The following table holds 9 films with (100) faces that contain nitrogen together with their mean nearest-neighbour distance and surface energy, all calculated by me with SevenNet-0 in SevenNet 0.13.0.

| crystal | crystal structure | film | mean nearest-neighbour distance (Å) | surface energy (J/m²) |
|---|---|---|---|---|
| ScB2N3(100) | C2/m | 5.3 Å | 1.570 | 0.3 |
| Ti2NbN3(100) | C2/m | 19.4 Å | 2.097 | 0.9 |
| Mg2SbN3(100) | Cmc2_1 | 10.3 Å | 2.014 | 1.2 |
| Sc3Ga2N5(100) | C2/m | 10.4 Å | 2.097 | 1.3 |
| AlB2N3(100) | I-4m2 | 6.8 Å | 1.591 | 1.6 |
| ZrHfN(100) | Cmmm | 15.0 Å | 2.219 | 1.6 |
| TiMo3N2(100) | Imm2 | 6.4 Å | 2.028 | 1.8 |
| GaAlN2(100) | P-4m2 | 4.7 Å | 1.854 | 1.9 |
| Zr2HfTi3N6(100) | C2/m | 9.3 Å | 2.092 | 2.2 |

No clear tendency links the surface energy to the mean nearest-neighbour distance among these crystals.